The table lists the distance to the site's neighbours and change in volume per atom of 13 point defects in crystals that contain germanium. All values were calculated with PET-OMAD-S in UPET.

| crystal | crystal structure | defect | mean distance to neighbours (Å) | change in volume (%) |
|---|---|---|---|---|
| Si3Ge2SnC2 | P3m1 | N-doped, cell of 32 atoms | 1.68 | 2.612 |
| Si2GeC3 | P3m1 | P-doped, cell of 24 atoms | 1.90 | -0.575 |
| Si2GeC | Cm | 11.1% B | 2.00 | 0.614 |
| GeO2 | P4_2/mnm | Se-doped, cell of 48 atoms | 2.00 | 1.473 |
| Si5Ge2 | Imma | 12.5% C | 2.04 | -4.428 |
| Si8GeC3 | P3m1 | B-doped, cell of 36 atoms | 2.05 | 0.750 |
| Si3Ge7 | R3m | B-doped, cell of 30 atoms | 2.13 | -2.963 |
| Si5Ge2SnC4 | P3m1 | Ga-doped, cell of 36 atoms | 2.13 | 0.549 |
| Si7Ge4Sn | Cm | 3.57% P | 2.37 | -0.191 |
| SiGe | Pmm2 | As-doped, cell of 32 atoms | 2.44 | 0.154 |
| SiGe11 | P3m1 | 9.09% Ga | 2.47 | -0.089 |
| GeSn | Imm2 | 10% In | 2.70 | -0.447 |
| Ti2GeC | P6_3/mmc | 25% Al | 2.96 | 1.174 |

There is no clear link between the distance to the site's neighbours and the change in volume per atom in these data. Split the table. The 6 crystals that contain carbon average 0.854 % in change in volume per atom. The others average -0.927 %.